**Table: band gap, ionisation energy and electron affinity, films with (001) faces that contain oxygen**

Below are 9 films with (001) faces that contain oxygen with their band gap, ionisation energy and electron affinity. All values were calculated in VASP at the r2SCAN+rVV10 level. All crystal structures had first been relaxed with r2SCAN.

```
crystal,crystal structure,film,band gap (eV),ionisation energy (eV),electron affinity (eV)
CsReO4(001),I4_1/amd,14.7 Å,4.50,7.691,3.2
MgHf2O5(001),Cmcm,10.4 Å,4.10,5.656,1.6
CaMoO4(001),I4_1/a,5.7 Å,4.04,7.681,3.6
NaReO4(001),I4_1/a,11.5 Å,3.81,8.407,4.6
SiO2(001),rutile,9.4 Å,3.29,7.039,3.8
TiGeO4(001),P2_1/c,9.8 Å,2.40,7.130,4.7
TiO2(001),rutile,7.4 Å,1.89,5.979,4.1
SnO2(001),Fd-3m,8.9 Å,1.58,6.536,5.0
MoO2(001),Fd-3m,8.1 Å,0.25,4.407,4.2
```

In crystals whose band gap is larger, the electron affinity is mostly smaller. Compare NaReO4(001) with TiO2(001): NaReO4(001) has the larger band gap (3.81 eV against 1.89 eV) but the larger electron affinity (4.6 eV against 4.1 eV).